The formation energy, mean nearest-neighbour distance and transverse speed of sound in this table came from SevenNet-l3i5 calculations run in SevenNet, one for each of the 13 crystals of space group R3m.

\begin{tabular}{lrrr}
\hline
crystal & formation energy (eV/atom) & mean nearest-neighbour distance (Å) & transverse speed of sound (km/s) \\
\hline
MgScZnAl3O8 & -2.843 & 1.9576 & 4.666 \\
ZrHfPb2O6 & -2.505 & 2.1301 & 2.464 \\
ZrTiSn2O6 & -2.328 & 2.0277 & 2.384 \\
Cs2TiI3Br3 & -1.450 & 2.9478 & 0.855 \\
Ti2SiN & -1.244 & 2.2321 & 4.285 \\
AlWMo3S8 & -0.821 & 2.3288 & 1.929 \\
ZrVWC2 & -0.402 & 2.1390 & 3.185 \\
Al2Cu2Pt & -0.320 & 2.5640 & 2.336 \\
Al2Cu2Rh & -0.242 & 2.5569 & 2.670 \\
ZnSnAs2 & -0.164 & 2.5414 & 1.800 \\
InAg3Au & 0.019 & 2.9282 & 0.834 \\
Si3Sn7 & 0.113 & 2.6695 & 1.833 \\
Si4PbC5 & 0.226 & 1.9308 & 4.290 \\
\hline
\end{tabular}

For transverse speed of sound, the range ran from 0.834 km/s for InAg3Au up to 4.666 km/s for MgScZnAl3O8. There was a rough trend the other way round: a larger mean nearest-neighbour distance tended to come with a lower transverse speed of sound.

One exception was Ti2SiN against ZrTiSn2O6. Ti2SiN had the larger mean nearest-neighbour distance (2.2321 Å against 2.0277 Å), yet its transverse speed of sound was higher, 4.285 km/s against 2.384 km/s. We grouped together the 3 crystals that contain silicon. Their transverse speed of sound averaged 3.469 km/s, while the other crystals averaged 2.312 km/s.